# Mean nearest-neighbour distance and formation energy across crystals of space group Pmmm

This page collects 17 crystals of space group Pmmm together with their mean nearest-neighbour distance and formation energy, which we calculated with PBE using VASP.

| crystal | mean nearest-neighbour distance (Å) | formation energy (eV/atom) |
|---|---|---|
| FeCo2Pt3 | 2.666 | -0.14 |
| Al4CoNi2Cu | 2.499 | -0.53 |
| SiGeSn2S8 | 2.421 | -0.10 |
| TiTa3C4 | 2.211 | -0.75 |
| YScGaN3 | 2.248 | -1.09 |
| Mn2Fe3Ni7 | 2.503 | -0.03 |
| Mn2CoNi | 2.492 | -0.04 |
| ZnAlCuSb2 | 2.703 | 0.22 |
| CoNiW2 | 2.645 | 0.05 |
| Ni3Pt | 2.508 | -0.04 |
| SiGeSn2Te8 | 2.826 | 0.19 |
| HfNbSiGe | 2.667 | -0.34 |
| AlIn3Sb3As | 2.872 | 0.01 |
| TiAl4CoNi2 | 2.523 | -0.48 |
| W3TeO12 | 1.912 | -1.79 |
| CaMgSO | 2.308 | -1.83 |
| TaNbSiGe | 2.629 | -0.20 |

As a rule of thumb for this table, a larger mean nearest-neighbour distance goes along with a higher formation energy, though not in every case. The tendency does not hold for HfNbSiGe and Mn2Fe3Ni7. Although the mean nearest-neighbour distance of HfNbSiGe is larger (2.667 Å against 2.503 Å), its formation energy is lower than that of Mn2Fe3Ni7 (-0.34 eV/atom against -0.03 eV/atom).

The same happens with TiAl4CoNi2 and SiGeSn2S8: although the mean nearest-neighbour distance of TiAl4CoNi2 is larger (2.523 Å compared with 2.421 Å), the formation energy of TiAl4CoNi2 is lower, at -0.48 eV/atom against -0.10 eV/atom for SiGeSn2S8. The largest mean nearest-neighbour distance in the table belongs to AlIn3Sb3As (2.872 Å), and the smallest to W3TeO12 (1.912 Å).